### Computed distance to the site's neighbours and change in volume per atom for point defects in crystals that contain sulfur

The distance to the site's neighbours and change in volume per atom of 17 point defects in crystals that contain sulfur are given below. Each value is a calculated result. The calculations used MACE-MPA-0+D3(BJ) in MACE.

```
crystal,crystal structure,defect,mean distance to neighbours (Å),change in volume (%)
W2TeS3,R3m,16.7% Cl,2.487,3.275
GaS,P6_3/mmc,25% Cd,2.493,3.252
HfSeS,P3m1,"25% Ga, +1% biaxial strain in the (0001) plane",2.572,-3.193
Al4TeSe2S,P3m1,"Zn-doped, +0.75% biaxial strain in the (0001) plane, cell of 32 atoms",2.491,1.102
ZnCd2SeS2,Imm2,10% In,2.495,-0.071
NaY2CuS4,Cmcm,12.5% As,2.393,1.879
WMoSeS3,Cm,16.7% Sb,2.781,4.273
CdS,rock salt,6.25% Lu,2.674,0.132
Zn8SeS7,P3m1,14.3% Cl,2.534,1.982
W2SeS3,P-6m2,25% Cl,2.535,0.240
Zn2GaCuS4,I-42m,12.5% Br,2.654,2.956
Zn5HgSe3S3,P3m1,6.67% Al,2.408,-0.545
Sn2SeS3,P3m1,"Cl-doped, cell of 24 atoms",2.762,1.803
SnSeS,P3m1,"Te-doped, cell of 36 atoms",2.866,1.643
Zn3HgTe2S2,Cm,25% Br,2.730,-1.498
Mo2SeS3,Pmn2_1,25% Sb,2.650,5.922
PtSnS4,P3m1,"Se-doped, cell of 24 atoms",2.503,1.024
```

In this table, the distance to the site's neighbours and the change in volume per atom show no clear relation. The largest distance to the site's neighbours belongs to Te-doped SnSeS, with 2.866 Å. The smallest belongs to NaY2CuS4 with 12.5% As, with 2.393 Å.